# Computed maximum zone-centre phonon frequency without LO shift and density across crystals of space group Cm

For 18 crystals of space group Cm, I calculated maximum zone-centre phonon frequency without LO shift and density with PET-OMAD-S in UPET, and the table collects them.

```
crystal,"max. phonon at Γ, no LO shift (cm⁻¹)",density (g/cm³)
Zr2VWN4,607.6,9.200
Hf2Ti3VN6,689.0,8.828
TaVSi2Ge2,350.9,8.377
Nb2MoSi4Ge2,346.5,6.839
ZnCdHgSe3,211.2,6.489
Cu2HgSnTeSeS2,292.9,6.299
Si2Ge2PbC,853.6,6.019
YScIn4N6,569.8,5.994
Sn9C,527.5,5.992
Ti3Mo3Si5,583.9,5.813
HfGeSn2As4,273.1,5.797
In4Sb3P,279.2,5.536
Al2Ga3InN6,749.2,5.468
In3SbAsP,302.6,5.433
SiSnC,978.1,5.301
Zn2Be2Te3S,546.6,5.169
Si4SnC5,845.8,4.276
AlGaPN,571.1,3.933
```

There's no obvious connection between maximum zone-centre phonon frequency without LO shift and density in these numbers. If you take the 4 crystals that contain carbon, their maximum zone-centre phonon frequency without LO shift averages 801.2 cm⁻¹, while the rest come to 455.3 cm⁻¹.